## Table of band gaps for crystals of space group Cmcm

We ran HSE06@PBE calculations in GPAW 26.7.0 on 9 crystals of space group Cmcm, and the table shows the resulting band gaps. The crystal structures used here had been relaxed beforehand with r2SCAN. Unlike the other columns, the mean atomic mass comes straight from the formula rather than from the calculations.

```
crystal   mean atomic mass (u)  band gap (eV)
InPbI3                   140.5          2.450
CsAg2Br3                  98.1          3.326
CsAgO                     85.6          2.591
NaBBr4                    58.9          5.434
BaSrZrO4                  54.3          5.104
SrZrO3                    45.4          5.420
KNaCl2                    33.2          4.694
NaBCl4                    29.3          6.956
NaBF4                     18.3         10.580
```

There is a general tendency for the band gap to be smaller in crystals whose mean atomic mass is higher, with some exceptions. One exception to this is NaBBr4, which has a higher mean atomic mass than KNaCl2 (58.9 u against 33.2 u), yet its band gap of 5.434 eV is larger than the 4.694 eV of KNaCl2. For the 3 crystals that contain boron, the band gap averages 7.657 eV, whereas the other crystals come to 3.931 eV on average.